## Table of point defects in crystals that contain oxygen with maximum gap near the Fermi level and distance to the site's neighbours

The table lists 11 point defects in crystals that contain oxygen. For each crystal it gives the maximum gap near the Fermi level and distance to the site's neighbours. All values were calculated with r2SCAN in VASP.

| crystal | crystal structure | defect | max. gap near the Fermi level (eV) | mean distance to neighbours (Å) |
|---|---|---|---|---|
| SrSiO3 | cubic perovskite | Y-doped, cell of 40 atoms | 3.5 | 2.54 |
| Zr3HfO8 | I-42m | 16.7% Y | 4.5 | 2.26 |
| Hf2SiGeO8 | I-4 | Ta-doped, cell of 24 atoms | 3.4 | 2.17 |
| HfO2 | P4_2/nmc | F-doped, cell of 24 atoms | 5.1 | 2.12 |
| ZnSnO3 | R3c | Ga-doped, cell of 40 atoms | 2.1 | 2.02 |
| MgZn2O3 | P3m1 | 16.7% N | 0.3 | 2.02 |
| TiO2 | Pnma | 25% Sb | 2.8 | 2.02 |
| GeSnO4 | Cmmm | 12.5% Ta | 1.8 | 2.00 |
| VCrO4 | Cmcm | 16.7% Hf | 1.3 | 1.93 |
| WO3 | P4/nmm | 12.5% Ti | 1.4 | 1.91 |
| AgReO4 | I4_1/a | Tc-doped, cell of 24 atoms | 2.0 | 1.72 |

Crystals with a larger distance to the site's neighbours mostly have a larger maximum gap near the Fermi level as well. This is a tendency, not a strict rule. Compare MgZn2O3 with 16.7% N with Tc-doped AgReO4. The distance to the site's neighbours is larger for MgZn2O3 with 16.7% N, at 2.02 Å against 1.72 Å. The maximum gap near the Fermi level of MgZn2O3 with 16.7% N, 0.3 eV, is nevertheless smaller than that of Tc-doped AgReO4, 2.0 eV. The mean maximum gap near the Fermi level is 4.3 eV for the 3 crystals that contain hafnium. It is 1.9 eV for the others.